We ran HSE06+BSE calculations in VASP for 7 crystals that contain oxygen, and the table shows the resulting refractive index at 589 nm with excitons and exciton binding energy. The geometries going into these calculations come from a prior relaxation with HSE06. The mean atomic mass column needs no calculation of its own, since the formula fixes it.

<table>
<tr><th>crystal</th><th>structure</th><th>refractive index at 589 nm, with excitons</th><th>binding energy of the lowest direct exciton (eV)</th><th>mean atomic mass (u)</th></tr>
<tr><td>SiO2</td><td>I4_1/amd</td><td>1.76</td><td>0.746</td><td>20.0</td></tr>
<tr><td>ScInB2O6</td><td>R-3</td><td>1.94</td><td>1.243</td><td>27.7</td></tr>
<tr><td>Sc2GeSnO7</td><td>Cm</td><td>1.99</td><td>0.595</td><td>35.7</td></tr>
<tr><td>K3SbO4</td><td>P-43n</td><td>1.75</td><td>1.645</td><td>37.9</td></tr>
<tr><td>BaTiO3</td><td>Amm2</td><td>2.38</td><td>0.458</td><td>46.6</td></tr>
<tr><td>YAgO2</td><td>P6_3/mmc</td><td>2.32</td><td>0.544</td><td>57.2</td></tr>
<tr><td>BiFeO3</td><td>R3c</td><td>2.70</td><td>0.355</td><td>62.6</td></tr>
</table>

The refractive index at 589 nm with excitons mostly runs against the exciton binding energy: when the exciton binding energy is larger, the refractive index at 589 nm with excitons is usually lower. The trend does not hold for ScInB2O6 and SiO2. ScInB2O6 has a larger exciton binding energy than SiO2 (1.243 eV and 0.746 eV). Its refractive index at 589 nm with excitons of 1.94 is still higher than the 1.76 of SiO2. The exciton binding energy spans from 0.355 eV for BiFeO3 up to 1.645 eV for K3SbO4.